# Results for crystals that contain selenium: minimum direct gaps

Below are the minimum direct gaps of 12 crystals that contain selenium. They were calculated with VASP 6.6.1, using revTPSS. These calculations started from structures that had already been relaxed with PBE+D3(BJ). The mean atomic mass followed from the formula and was not part of the calculated results.

```
crystal       structure  minimum direct gap (eV)  mean atomic mass (u)
HfSe2         CdI2 type                     1.43                 112.1
WSe2           P6_3/mmc                     1.57                 113.9
Ga3In3Te2Se4         Cm                     0.54                  93.7
SnSe2         CdI2 type                     0.90                  92.2
Sb3AsTe3Se3          Cm                     0.29                 106.0
Mo4Te2Se5S           Pm                     1.03                  88.8
WSeS                R3m                     1.84                  98.3
HfSnSe4           P-3m1                     1.01                 102.2
MoSeS             P-6m2                     0.91                  69.0
WMoSeS3            P3m1                     1.15                  75.8
ZrSeS              P3m1                     1.28                  67.4
Ga3InSe2S2         P3m1                     1.13                  68.3
```

In these results, minimum direct gap and mean atomic mass did not appear to be related in any clear way. The minimum direct gap of SnSe2 (0.90 eV) was close to that of MoSeS (0.91 eV). Their mean atomic mass, however, was clearly different, at 92.2 u and 69.0 u.